Crystals of space group I4/mmm that contain nickel: density of states near the Fermi level, degree of spin polarisation near the Fermi level, maximum atomic spin moment and Fermi velocity

Below are density of states near the Fermi level, degree of spin polarisation near the Fermi level, maximum atomic spin moment and Fermi velocity of 8 crystals of space group I4/mmm that contain nickel. None of the values is measured. They were computed in FLEUR with PW91. All crystal structures come from an earlier relaxation with PBEsol.

```
crystal  DOS within 0.2 eV of the Fermi level (states/eV per atom)  degree of spin polarisation (%)  max. spin moment of an atom (μB)  mean Fermi velocity (×10⁵ m/s)
InCo2Ni                                                        1.3                               73                             1.361                            2.26
Co2NiCu                                                        1.1                               71                             1.666                            2.71
FeNi3                                                          1.0                               67                             2.782                            2.44
Ni3Cu                                                          1.2                               66                             0.545                            2.19
NiCu2Ru                                                        1.1                               51                             0.947                            1.93
CrNi3                                                          0.9                               37                             1.276                            2.51
Fe2CoNi                                                        1.1                               29                             2.527                            2.68
Fe2Ni                                                          0.8                               14                             2.432                            3.63
```

Sorting by degree of spin polarisation near the Fermi level roughly sorts by density of states near the Fermi level too. The crystals with a higher degree of spin polarisation near the Fermi level mostly show a higher density of states near the Fermi level. The trend fails for Co2NiCu and Ni3Cu. By degree of spin polarisation near the Fermi level, Co2NiCu is ahead: 71 % against 66 %. By density of states near the Fermi level, the result is lower for Co2NiCu: 1.1 states/eV per atom against 1.2 states/eV per atom. Mean degree of spin polarisation near the Fermi level: 37 % for the 3 crystals that contain iron, 60 % for all others.